Calculated values of shear modulus, density and minimum optical phonon frequency for crystals that contain carbon

The following table collects the calculated shear modulus, density and minimum optical phonon frequency of 9 crystals that contain carbon. The calculations were carried out in SevenNet at the SevenNet-l3i5 level.

| crystal | structure | shear modulus (GPa) | density (g/cm³) | min. optical phonon at Γ (cm⁻¹) |
|---|---|---|---|---|
| SiGePbC | R3m | 18.5 | 7.126 | 27.4 |
| TaNbSi3C5 | P3m1 | 71.0 | 5.807 | 61.1 |
| Si2Ge3C | I-4m2 | 33.2 | 4.288 | 82.5 |
| In2CO | P3m1 | 37.1 | 6.359 | 83.8 |
| Hf2TiC2N | P-3m1 | 148.9 | 10.542 | 98.0 |
| Zr4Nb2CN5 | Pm | 116.8 | 7.309 | 100.9 |
| Si2SnC3 | P3m1 | 80.3 | 4.590 | 118.3 |
| Si3GeC2 | Imm2 | 71.6 | 3.667 | 148.1 |
| Ti4C3N | Pm-3m | 166.8 | 4.961 | 213.3 |

Of all crystals listed, Ti4C3N has the highest minimum optical phonon frequency (213.3 cm⁻¹) and SiGePbC the lowest (27.4 cm⁻¹). The shear modulus and the minimum optical phonon frequency tend to rise together across the table. The tendency does not hold for Hf2TiC2N and Si3GeC2. With a shear modulus of 148.9 GPa, Hf2TiC2N exceeds Si3GeC2 (71.6 GPa), but the minimum optical phonon frequency of Hf2TiC2N, 98.0 cm⁻¹, is lower than that of Si3GeC2, 148.1 cm⁻¹. The mean minimum optical phonon frequency is 137.4 cm⁻¹ over the 3 crystals that contain nitrogen and 86.9 cm⁻¹ over the remaining ones.

It should be kept in mind that these calculations say nothing about whether all of the crystals can be made. Several of them exist only on paper.